Table of longitudinal speed of sound, transverse speed of sound and Young's modulus for crystals of space group C2/m that contain tin

Using the unnamed code with PBEsol, longitudinal speed of sound, transverse speed of sound and Young's modulus were calculated for 10 crystals of space group C2/m that contain tin. The table gives the results. Unlike the other columns, the mean atomic mass needs no calculation, only the formula.

| crystal | mean atomic mass (u) | longitudinal speed of sound (km/s) | transverse speed of sound (km/s) | Young's modulus (GPa) |
|---|---|---|---|---|
| Sr4GeSnO8 | 48 | 6.2 | 3.5 | 180 |
| MnRu5Sn6 | 106 | 5.1 | 2.7 | 171 |
| Co2NiCuSn4 | 89 | 4.7 | 2.4 | 137 |
| Si4Sn | 46 | 6.5 | 3.8 | 123 |
| Si3Sn | 51 | 6.2 | 3.6 | 118 |
| Sc2Sn2O7 | 40 | 6.1 | 2.9 | 106 |
| NiCuPd2Sn4 | 101 | 4.3 | 2.0 | 100 |
| Sn5PbTe6 | 131 | 3.5 | 2.1 | 74 |
| CdSn5S6 | 75 | 4.2 | 2.2 | 67 |
| CaAu2Sn2 | 134 | 3.2 | 1.4 | 53 |

A higher longitudinal speed of sound tends to come with a higher transverse speed of sound in this set. Not every pair fits. NiCuPd2Sn4 has 4.3 km/s for the longitudinal speed of sound and Sn5PbTe6 has 3.5 km/s, but the transverse speed of sound of NiCuPd2Sn4 (2.0 km/s) is lower than that of Sn5PbTe6 (2.1 km/s). At 3.8 km/s, the transverse speed of sound of Si4Sn is the highest in the set, while CaAu2Sn2 sits at the bottom with 1.4 km/s.